Each row holds one of 6 crystals of space group C2/m. The columns give the mean nearest-neighbour distance, density and lattice parameter c, calculated with N12 in VASP 6.6.1.

```json
[
  {"crystal": "Zr6C5", "mean nearest-neighbour distance (Å)": 2.2476, "density (g/cm³)": 6.7, "c (Å)": 5.703},
  {"crystal": "KTlO", "mean nearest-neighbour distance (Å)": 2.4524, "density (g/cm³)": 6.0, "c (Å)": 6.299},
  {"crystal": "Ca3Nb2O8", "mean nearest-neighbour distance (Å)": 1.9263, "density (g/cm³)": 3.9, "c (Å)": 6.617},
  {"crystal": "Ti6C5", "mean nearest-neighbour distance (Å)": 2.0602, "density (g/cm³)": 4.9, "c (Å)": 5.235},
  {"crystal": "Ca3V2O8", "mean nearest-neighbour distance (Å)": 1.8305, "density (g/cm³)": 3.5, "c (Å)": 6.731},
  {"crystal": "Ta6C5", "mean nearest-neighbour distance (Å)": 2.1293, "density (g/cm³)": 14.9, "c (Å)": 5.381}
]
```

The density and the mean nearest-neighbour distance tend to rise together. Where the density is higher, the mean nearest-neighbour distance is mostly larger too. Ta6C5 and KTlO form an exception. The density of Ta6C5 is 14.9 g/cm³, against 6.0 g/cm³ for KTlO. The mean nearest-neighbour distance of Ta6C5 is 2.1293 Å, which is smaller than the 2.4524 Å of KTlO. The 3 crystals that contain oxygen have a mean density of 4.5 g/cm³. The other crystals have a mean of 8.8 g/cm³.